This table gives calculated density and minimum direct gap for 10 crystals that contain oxygen. The method is PBE+D3(BJ), and the program is the unnamed code.

| crystal | structure | density (g/cm³) | minimum direct gap (eV) |
|---|---|---|---|
| CO2 | I-42d | 3.159 | 8.13 |
| SiO2 | I-42d | 2.268 | 5.93 |
| AlHO2 | Cmc2_1 | 3.112 | 5.46 |
| GeO2 | I-42d | 3.626 | 3.94 |
| Li2Nb4O11 | C2/m | 4.122 | 2.70 |
| TiO2 | I4_1/amd | 3.864 | 2.45 |
| Hf3GeO8 | C2/m | 8.564 | 2.38 |
| HgSO4 | Pmn2_1 | 6.238 | 1.79 |
| V2O5 | P2_1/m | 3.708 | 1.78 |
| ZnO | P4_2/mnm | 5.361 | 0.80 |

In general, the density is lower where the minimum direct gap is larger, though not in every case. Compare Li2Nb4O11 with V2O5: a larger minimum direct gap for Li2Nb4O11 (2.70 eV against 1.78 eV) comes with a higher density (4.122 g/cm³ against 3.708 g/cm³). The trend also fails for Hf3GeO8 relative to ZnO. Although its minimum direct gap is larger (2.38 eV versus 0.80 eV), Hf3GeO8 has a density of 8.564 g/cm³, which is higher than the 5.361 g/cm³ of ZnO. The series CO2 3.159 g/cm³, SiO2 2.268 g/cm³, GeO2 3.626 g/cm³ replaces one element by the next one down its group. The density does not change in one direction along it. HgSO4 and V2O5 have nearly the same minimum direct gap, 1.79 eV and 1.78 eV, but clearly different densities: 6.238 g/cm³ and 3.708 g/cm³. The density ranges from 2.268 g/cm³ for SiO2 to 8.564 g/cm³ for Hf3GeO8.